Here we collect the band gaps of 9 crystals that contain yttrium. The values come from calculations with PBE, run in CP2K. The geometries come from an earlier relaxation with PBE+D3(BJ). The column for mean atomic mass does not come from the calculations. It is taken from the formula. With PBE, band gaps usually come out smaller than in experiment.

| crystal | structure | mean atomic mass (u) | band gap (eV) |
|---|---|---|---|
| YBiTe3 | R3m | 136.14 | 0.8 |
| YIn2Bi2As | P-6m2 | 135.24 | 0.0 |
| Y2AlPd3I2 | I-4m2 | 97.23 | 0.0 |
| YAsTe2Se2 | P-6m2 | 96.16 | 0.0 |
| Y2TeSeO | R3m | 80.08 | 0.4 |
| YIO | P4/nmm | 77.27 | 3.4 |
| YTaBr2Cl6 | P1 | 64.24 | 1.6 |
| YScCl6 | R3 | 43.32 | 3.9 |
| YAlO3 | P3m1 | 32.78 | 2.8 |

In most cases, a larger band gap comes with a lower mean atomic mass. An exception is YBiTe3. Its band gap of 0.8 eV is larger than the 0.0 eV of YAsTe2Se2. Its mean atomic mass of 136.14 u is higher than the 96.16 u of YAsTe2Se2. The mean band gap is 0.4 eV for the 3 crystals that contain tellurium. It is 1.9 eV for the remaining ones.